## Computed Poisson's ratio, transverse speed of sound and volume per atom of crystals that contain beryllium

This table gives the Poisson's ratio, transverse speed of sound and volume per atom of 11 crystals that contain beryllium. The values are results of calculations with PBEsol in VASP.

```
crystal,structure,Poisson's ratio,transverse speed of sound (km/s),volume per atom (Å³)
ZnBeCdTe3,P3m1,0.304,1.97,27.94
BeCd3TeSe3,P3m1,0.348,1.80,26.67
BeCdTeSe,Pmm2,0.312,2.09,24.82
Be2SiSnSb3As,P1,0.242,2.70,24.45
Mg2BeCdS4,Cm,0.347,2.71,20.73
BeAuSb,P6_3mc,0.347,1.62,19.60
Be2TeSe,I-42d,0.225,3.11,19.39
MgBe3Se4,P-43m,0.288,2.93,19.10
BeAl2Rh3,P-3m1,0.267,3.78,12.29
BeSO4,I-4,0.111,3.69,11.86
BeRh,CsCl type,0.286,3.59,10.44
```

The transverse speed of sound reaches its maximum for BeAl2Rh3 and its minimum for BeAuSb. The two values are 3.78 km/s and 1.62 km/s. The volume per atom and the transverse speed of sound tend to move in opposite directions. Where the volume per atom is larger, the transverse speed of sound is mostly lower. Compare BeCdTeSe and BeAuSb. The volume per atom of BeCdTeSe is larger, at 24.82 Å³ against 19.60 Å³. Yet its transverse speed of sound is higher: 2.09 km/s against 1.62 km/s.